## Results for films that contain tin: work function and density of states near the Fermi level

In the table that follows, 14 films that contain tin are listed together with their work function and density of states near the Fermi level. These values were not measured but calculated, with HSE06 in the unnamed plane-wave code. The atomic positions and cells had been relaxed with r2SCAN before the present calculations were made.

| crystal | crystal structure | film | work function (eV) | DOS within 0.2 eV of the Fermi level (states/eV per atom) |
|---|---|---|---|---|
| CaRu4Sn6(001) | I-42m | 14.7 Å | 4.62 | 0.4 |
| NiIrSn4(101) | P4/mmm | 14.5 Å | 4.33 | 0.3 |
| AgSnBi(11-20) | R-3m | 9.0 Å | 4.45 | 0.3 |
| NiPdSn4(101) | P4/mmm | 14.6 Å | 4.25 | 0.3 |
| Nb4Sn3(101) | I4/mmm | 7.0 Å | 3.68 | 0.5 |
| InSnBi(100) | I4mm | 3.6 Å | 4.03 | 0.5 |
| RuSn2(100) | I4/mcm | 15.9 Å | 4.32 | 0.5 |
| Ti3Sn(10-11) | P6_3/mmc | 10.3 Å | 3.46 | 0.7 |
| ZrHfSn(10-10) | P-62m | 13.3 Å | 3.84 | 0.5 |
| AuSnSb(001) | P2_13 | 10.0 Å | 4.43 | 0.3 |
| Cu3Sn(001) | Pmmn | 14.3 Å | 4.55 | 0.3 |
| Cu2Sn3(0001) | P6_3/mmc | 18.8 Å | 4.33 | 0.3 |
| FeSn(10-11) | P6/mmm | 11.5 Å | 4.26 | 0.3 |
| La2Ni2Sn(100) | P4/mbm | 3.7 Å | 2.33 | 0.7 |

The largest work function in the table was that of CaRu4Sn6(001), 4.62 eV, and the smallest was that of La2Ni2Sn(100), 2.33 eV. The density of states near the Fermi level and the work function largely ran against each other: a higher density of states near the Fermi level usually came with a smaller work function. An exception was found in CaRu4Sn6(001) and NiIrSn4(101). Although the density of states near the Fermi level was higher for CaRu4Sn6(001) (0.4 states/eV per atom) than for NiIrSn4(101) (0.3 states/eV per atom), the work function of CaRu4Sn6(001) was larger: 4.62 eV against 4.33 eV.